## A comparison of density of states near the Fermi level and maximum atomic spin moment across point defects in crystals that contain nickel

The table below lists the density of states near the Fermi level and maximum atomic spin moment of 8 point defects in crystals that contain nickel, all calculated with r2SCAN in the unnamed plane-wave code. The crystal structures had already been relaxed with PBE before these calculations were done.

| crystal | crystal structure | defect | DOS within 0.4 eV of the Fermi level (states/eV per atom) | max. spin moment of an atom (μB) |
|---|---|---|---|---|
| Ni3Pt | Cu3Au type | Ni vacancy, cell of 31 atoms | 1.1 | 1.05 |
| NiPt | P4/mmm | Pt vacancy, cell of 31 atoms | 1.0 | 1.05 |
| CoNiPdPt | Pmmm | 25% Al | 0.8 | 2.21 |
| Ti4CrFe2Ni | R3m | Cr-on-Ni antisite, cell of 32 atoms | 0.7 | 1.86 |
| Fe3Co4Ni5 | Pmmm | 20% Ga | 0.7 | 3.03 |
| CrNiAs | P-62m | Ga-doped, cell of 27 atoms | 0.4 | 3.29 |
| Ni2SiGe | Pmc2_1 | 12.5% Co | 0.3 | 1.95 |
| CoNi3O4 | Cmmm | Fe-doped, cell of 32 atoms | 0.2 | 3.65 |

The density of states near the Fermi level ranges from 0.2 states/eV per atom for Fe-doped CoNi3O4 up to 1.1 states/eV per atom for the Ni vacancy in Ni3Pt. The data suggest that the maximum atomic spin moment tends to decrease as the density of states near the Fermi level increases, even if not every crystal follows this. One exception concerns Fe3Co4Ni5 with 20% Ga and Ni2SiGe with 12.5% Co. The density of states near the Fermi level is higher for Fe3Co4Ni5 with 20% Ga (0.7 states/eV per atom) than for Ni2SiGe with 12.5% Co (0.3 states/eV per atom), while the maximum atomic spin moment of Fe3Co4Ni5 with 20% Ga, at 3.03 μB, is larger than that of Ni2SiGe with 12.5% Co, at 1.95 μB. Taking the 3 crystals that contain platinum on their own gives a mean density of states near the Fermi level of 1.0 states/eV per atom, while the rest of the table averages 0.5 states/eV per atom.